**Calculated mean nearest-neighbour distance, formation energy and density for crystals that contain mercury**

Below, the mean nearest-neighbour distance, formation energy and density are listed for 12 crystals that contain mercury. These values were obtained from calculations with WC in GPAW 26.7.0. No calculation was needed for the mean atomic mass, since it follows from the formula.

```
crystal     structure  mean nearest-neighbour distance (Å)  formation energy (eV/atom)  mean atomic mass (u)  density (g/cm³)
HgPbSe         P4/nmm                               2.9272                      −0.330                 162.3            9.845
YHg         CsCl type                               3.1810                      −0.613                 144.7            9.701
Hg6SeS5          P3m1                               2.5629                      −0.202                 120.2            7.605
HgZnTe2        P6_3mc                               2.6747                      −0.255                 130.3            6.960
ZnCdHgSe3        Imm2                               2.5491                      −0.469                 102.5            6.451
Zn2Hg2SeS3       P3m1                               2.4228                      −0.447                  88.4            6.365
CdHgS2         P6_3mc                               2.5324                      −0.416                  94.3            6.218
ZnHgS2         P6_3mc                               2.3779                      −0.476                  82.5            6.157
Cd3HgSe2S2       P3m1                               2.5630                      −0.489                  95.0            5.932
Rb2CdHgF6       Fm-3m                               2.4001                      −2.182                  59.8            5.524
BeCd2HgS4        Pmm2                               2.3189                      −0.600                  70.3            5.366
KHgSb          P6_3mc                               3.0206                      −0.294                 120.5            5.167
```

Of all crystals listed, HgPbSe has the highest density, at 9.845 g/cm³, and KHgSb the lowest, at 5.167 g/cm³. A tendency can be seen for the density to be higher where the mean atomic mass is higher. This does not hold for KHgSb and Zn2Hg2SeS3. The mean atomic mass of KHgSb is higher (120.5 u against 88.4 u), but its density is lower, at 5.167 g/cm³ against 6.365 g/cm³. The atoms of KHgSb occupy more room than those of Zn2Hg2SeS3 (38.721 Å³ against 23.058 Å³ per atom). As density is the mean atomic mass over the volume per atom, this is why KHgSb is the less dense crystal even though its atoms are heavier. A mean density of 5.898 g/cm³ is found for the 5 crystals that contain cadmium, compared with 7.400 g/cm³ for the rest.